**The distance to the site's neighbours and change in volume per atom of point defects in crystals that contain aluminium**

Calculations with PBEsol in VASP yield the distance to the site's neighbours and change in volume per atom for 13 point defects in crystals that contain aluminium. These values make up the table.

```
crystal     crystal structure                                         defect  mean distance to neighbours (Å)  change in volume (%)
Ti4AlGeC2               P-6m2                     As-doped, cell of 32 atoms                           2.8790                  −0.1
Ti3Al11W2                P4mm                                       9.09% Sn                           2.8657                   2.8
AlIn4P5                   I-4                     Te-doped, cell of 30 atoms                           2.8458                   3.0
AlRu                   P4/mmm  25% Ga, +3% biaxial strain in the (001) plane                           2.7807                   0.0
Al3Ga4As7                 R3m                     Bi-doped, cell of 42 atoms                           2.6491                   1.6
AlGaInSb3                Pmm2                     Se-doped, cell of 24 atoms                           2.5918                  −0.9
CrAl2FeCo4               R-3m                                       12.5% Cd                           2.5413                   1.4
Al6Sb5As                   Pm                     Ge-doped, cell of 24 atoms                           2.4688                  −1.9
Sc3Al2N5                 R-3m                      S-doped, cell of 40 atoms                           2.3369                   2.8
AlGa3P4                  P3m1                                       16.7% Si                           2.2842                  −0.8
ScAlGa2N4                  Pm                     Pb-doped, cell of 32 atoms                           2.2643                   2.0
AlGaO3                     R3                     Zn-doped, cell of 40 atoms                           2.1601                   0.0
Al2InPN2                 P3m1                                          25% C                           2.0735                   1.0
```

Of all crystals in the table, As-doped Ti4AlGeC2 has the largest distance to the site's neighbours, at 2.8790 Å. The smallest distance to the site's neighbours belongs to Al2InPN2 with 25% C, at 2.0735 Å. The distance to the site's neighbours does not follow the change in volume per atom in any evident way. A mean distance to the site's neighbours of 2.2249 Å holds for the 3 crystals that contain nitrogen. The rest have a mean of 2.6067 Å.